**Volume per atom, density and effective electron mass of crystals of three elements**

Below are volume per atom, density and effective electron mass for 11 crystals of three elements. The values come from PBE+D3(BJ) calculations run in the unnamed plane-wave code.

```
crystal,structure,volume per atom (Å³),density (g/cm³),electron mass (mₑ)
Ga2TeSe,P3m1,27.3,5.3,0.09
GaInS2,P6_3mc,23.9,4.3,0.16
Al2SbBr,Cm,27.8,3.8,0.49
CdHgCl4,C2/m,25.6,4.9,0.42
Ga4GeS8,C2/m,20.8,3.7,0.15
ZrPtS4,P2/c,20.1,5.7,1.13
Au2IBr,I4_1md,30.9,8.1,0.20
Hf2Se3S,P-3m1,23.7,7.3,0.39
SnSeS,P2/m,24.1,5.3,0.41
Ir2Br3Cl3,Pm,26.4,5.8,1.28
Sc2H3Br3,R32,15.9,4.3,0.85
```

The effective electron mass ranges from 0.09 mₑ for Ga2TeSe to 1.28 mₑ for Ir2Br3Cl3. No clear link between effective electron mass and volume per atom appears here.